This table collects calculated values for 6 films that contain nickel. The properties shown are density of states near the Fermi level, work function, surface energy and mean nearest-neighbour distance, and every value comes from r2SCAN+rVV10 calculations in the unnamed code.

| crystal | crystal structure | film | DOS within 0.2 eV of the Fermi level (states/eV per atom) | work function (eV) | surface energy (J/m²) | mean nearest-neighbour distance (Å) |
|---|---|---|---|---|---|---|
| BeNi(110) | CsCl type | 5.5 Å | 0.413 | 5.157 | 2.8 | 2.21 |
| NiPdSi2(100) | Pmn2_1 | 10.1 Å | 0.363 | 4.816 | 1.9 | 2.29 |
| NiGe(100) | Pnma | 10.6 Å | 0.413 | 4.823 | 2.2 | 2.34 |
| Ta2Ni3(110) | P4/nmm | 4.4 Å | 0.658 | 4.692 | 2.6 | 2.41 |
| Ni2Cu7(10-10) | P-31m | 7.5 Å | 0.607 | 4.393 | 2.4 | 2.42 |
| Nb2Ni(100) | I4/mcm | 12.3 Å | 1.093 | 3.672 | 3.0 | 2.54 |

Comparing any two crystals in the table, the one with the larger work function will usually have the smaller mean nearest-neighbour distance. This is a general pattern rather than a rule without exceptions. NiGe(100) does not follow this pattern. Its work function of 4.823 eV is larger than the 4.816 eV of NiPdSi2(100), yet its mean nearest-neighbour distance, 2.34 Å, is larger than that of NiPdSi2(100) (2.29 Å). Among these crystals, the work function is largest for BeNi(110), where it reaches 5.157 eV. It is smallest for Nb2Ni(100), at 3.672 eV.